The following table contains the maximum zone-centre phonon frequency without LO shift, lattice parameter b and minimum optical phonon frequency of 10 crystals of space group P2 that contain chlorine. All values are calculated, using PBE+D3(BJ) in VASP 6.6.1.

```
crystal    max. phonon at Γ, no LO shift (cm⁻¹)  b (Å)  min. optical phonon at Γ (cm⁻¹)
ZrHfCl4F4                                   662   7.04                            30.49
HfTiCl8                                     441   7.31                            44.27
ZrTiCl8                                     440   7.32                            45.10
TaInCl8                                     401   7.83                            43.68
TaBiCl8                                     394   7.63                            28.59
ZrHfCl8                                     392   7.40                            40.65
TaAsCl8                                     391   7.34                           -32.68
TaSbCl8                                     390   7.45                            18.07
ZrSnCl8                                     390   7.37                            41.63
ZrHfI4Cl4                                   360   8.07                            24.96
```

The maximum zone-centre phonon frequency without LO shift and the lattice parameter b tend to move in opposite directions: where the maximum zone-centre phonon frequency without LO shift is higher, the lattice parameter b is mostly smaller. TaInCl8 and ZrSnCl8 run against this tendency. TaInCl8 has the higher maximum zone-centre phonon frequency without LO shift of the two (401 cm⁻¹ against 390 cm⁻¹), yet its lattice parameter b is larger (7.83 Å against 7.37 Å). The largest lattice parameter b in the table belongs to ZrHfI4Cl4, at 8.07 Å. The smallest belongs to ZrHfCl4F4, at 7.04 Å. For TaAsCl8 7.34 Å, TaSbCl8 7.45 Å, TaBiCl8 7.63 Å, which differ only by one element taken down its group, the lattice parameter b rises from each member to the next. Negative values in the phonon table denote imaginary frequencies. Their presence indicates that the structure is not stable in this form.